### Crystals that contain zirconium and their Debye temperature, longitudinal speed of sound and bulk modulus

The table below lists Debye temperature, longitudinal speed of sound and bulk modulus for 9 crystals that contain zirconium. All values are calculated, using PET-OMat-S in UPET.

| crystal | structure | elastic Debye temperature (K) | longitudinal speed of sound (km/s) | bulk modulus (GPa) |
|---|---|---|---|---|
| ZrCr3CN3 | P3m1 | 746 | 8.17 | 244.4 |
| ZrO2 | fluorite | 616 | 7.84 | 235.6 |
| Zr7WN8 | P-3m1 | 540 | 6.98 | 235.9 |
| ZrHfTi2Si8 | C222 | 546 | 6.85 | 128.6 |
| ZrGeN2 | P4/mmm | 505 | 6.62 | 179.1 |
| Zr5HfO6 | P-6 | 533 | 6.22 | 153.9 |
| ZrNiSi2 | Pmn2_1 | 449 | 6.16 | 139.3 |
| ZrCoSi2 | P4/mmm | 411 | 5.84 | 132.6 |
| ZrPdSi2 | Pmc2_1 | 355 | 5.49 | 130.4 |

- ZrCr3CN3 has the highest longitudinal speed of sound, at 8.17 km/s. ZrPdSi2 has the lowest, at 5.49 km/s.
- Crystals with a higher longitudinal speed of sound mostly have a higher Debye temperature as well. It's a tendency, not a rule.
- The trend breaks for Zr7WN8 and ZrHfTi2Si8. Their longitudinal speeds of sound are 6.98 km/s and 6.85 km/s, their Debye temperatures 540 K and 546 K. So Zr7WN8 has the higher longitudinal speed of sound but a lower Debye temperature.